Listed below are 9 crystals that contain indium together with their Fermi velocities, as calculated with revTPSS using VASP. The crystal structures used in these calculations had previously been relaxed with PBE. The mean atomic mass requires no calculation, since it is determined by the formula alone.

```
crystal,structure,mean atomic mass (u),mean Fermi velocity (×10⁵ m/s)
InBBiP,Pmm2,91.40,6.781
In2CO,R-3m,64.41,4.921
InTlSeS,P4/mmm,107.56,7.300
Zn3In,Pmm2,77.74,11.455
NaInO,P4/mmm,51.27,5.416
InAlSb2,Pmm2,96.33,9.587
VInSnC,P3m1,74.12,2.980
AlInBi2,Pmmm,139.94,9.771
InCoCu2,P4/mmm,75.21,3.403
```

The Fermi velocity and the mean atomic mass tend to rise together: where the Fermi velocity is higher, the mean atomic mass is mostly higher too. One counterexample is Zn3In, whose Fermi velocity of 11.455 ×10⁵ m/s is higher than that of InTlSeS (7.300 ×10⁵ m/s). Its mean atomic mass of 77.74 u is nevertheless lower than the 107.56 u found for InTlSeS.